The table below lists the transverse speed of sound and shear modulus of 12 crystals of space group I-42d, all calculated with MACE-MPA-0 in MACE 0.3.16.

| crystal | transverse speed of sound (km/s) | shear modulus (GPa) |
|---|---|---|
| CoCl2 | 1.321 | 4 |
| CdSnAs2 | 1.633 | 14 |
| GeS2 | 2.213 | 15 |
| GaAgSe2 | 1.710 | 16 |
| AlAgS2 | 2.189 | 18 |
| LiGaS2 | 2.888 | 24 |
| LiBS2 | 4.134 | 39 |
| ZrHf3O8 | 2.425 | 43 |
| Si2PbN4 | 2.981 | 55 |
| Ge2SnN4 | 3.347 | 66 |
| BePbN2 | 2.888 | 70 |
| MgGeN2 | 4.304 | 79 |

Broadly speaking, the shear modulus and the transverse speed of sound rise together, though there are some exceptions. BePbN2 goes against this. Its shear modulus is higher than that of LiBS2 (70 GPa against 39 GPa), yet its transverse speed of sound is lower (2.888 km/s against 4.134 km/s). The mean transverse speed of sound is 3.380 km/s for the 4 crystals that contain nitrogen and 2.314 km/s for all the others. The transverse speed of sound is highest for MgGeN2, at 4.304 km/s, and lowest for CoCl2, at 1.321 km/s.